Calculated values of elastic constant C11, elastic constant C13 and mean nearest-neighbour distance are reported here for 7 crystals of space group P3m1 that contain tin. All calculations used PET-OMAD-S as implemented in UPET 0.3.1.

\begin{tabular}{lrrr}
\hline
crystal & C11 (GPa) & C13 (GPa) & mean nearest-neighbour distance (Å) \\
\hline
Si3SnPbC3 & 235.36 & 16.2 & 2.0397 \\
Ge2SnPb3 & 52.22 & 28.0 & 2.7619 \\
Si3Sn5 & 77.04 & 32.5 & 2.5875 \\
SnPb2C & 69.02 & 33.9 & 2.4312 \\
CuAuSnBi & 103.81 & 61.4 & 2.6894 \\
ZrSi2SnC2 & 168.00 & 67.4 & 2.0450 \\
CuAuPdSn2 & 130.82 & 75.2 & 2.6328 \\
\hline
\end{tabular}

The data show a tendency for elastic constant C11 to decrease as mean nearest-neighbour distance increases: entries with a larger mean nearest-neighbour distance mostly have a lower elastic constant C11. CuAuSnBi and SnPb2C do not follow this tendency. CuAuSnBi has the larger mean nearest-neighbour distance (2.6894 Å against 2.4312 Å), but its elastic constant C11 is higher (103.81 GPa against 69.02 GPa). The largest mean nearest-neighbour distance in the table belongs to Ge2SnPb3 (2.7619 Å), the smallest to Si3SnPbC3 (2.0397 Å).